# Calculated outward shift of the neighbours and density of states near the Fermi level of point defects in crystals that contain aluminium

Listed below are 15 point defects in crystals that contain aluminium with their outward shift of the neighbours and density of states near the Fermi level, calculated in GPAW 26.7.0 at the PBEsol level.

| crystal | crystal structure | defect | mean outward shift of neighbours (Å) | DOS within 0.4 eV of the Fermi level (states/eV per atom) |
|---|---|---|---|---|
| NbAlSiC | R3m | Al-on-Si antisite, cell of 28 atoms | -0.01 | 0.287 |
| AlAg | R-3m | Ag-on-Al antisite, cell of 32 atoms | 0.02 | 0.322 |
| YAlSi | Cmcm | Al-on-Y antisite, cell of 36 atoms | -0.03 | 0.346 |
| Al5Cu | P-3m1 | Al vacancy (site 2 of 3), cell of 23 atoms | -0.03 | 0.365 |
| Al4CuPt | I422 | Cu-on-Al antisite, cell of 24 atoms | -0.02 | 0.377 |
| Al11Ga | Amm2 | Ga-on-Al antisite (site 8 of 8), cell of 36 atoms | 0.01 | 0.385 |
| Al7Ga | Cmmm | Al vacancy (next to 11 Al and 1 Ga), cell of 31 atoms | -0.05 | 0.407 |
| ZrAl2Ga | I4/mmm | Al vacancy, cell of 35 atoms | -0.03 | 0.408 |
| Al4CoCu | P4/mmm | Al-on-Cu antisite, cell of 24 atoms | 0.03 | 0.443 |
| Sr2Al2GaGe | Pmm2 | Al vacancy (next to 2 Ga and 1 Ge), cell of 23 atoms | -0.09 | 0.491 |
| BaAlGe | P-6m2 | Ge-on-Al antisite, cell of 24 atoms | 0.04 | 0.507 |
| MnAlGe | P4/nmm | Al-on-Mn antisite, cell of 24 atoms | 0.04 | 0.512 |
| Sc2Ta2Al3 | P6/mmm | Ta-on-Sc antisite, cell of 28 atoms | -0.03 | 0.560 |
| TiTaAl2 | Amm2 | Al vacancy (next to 4 Al, 6 Ta and 2 Ti), cell of 23 atoms | -0.02 | 0.752 |
| Nb6AlIn | Pm-3 | Nb-on-In antisite, cell of 32 atoms | -0.03 | 1.176 |

A mean outward shift of the neighbours of -0.04 Å is found for the 4 crystals that contain gallium, compared with 0.00 Å for the rest. The table shows no clear relation between the outward shift of the neighbours and the density of states near the Fermi level.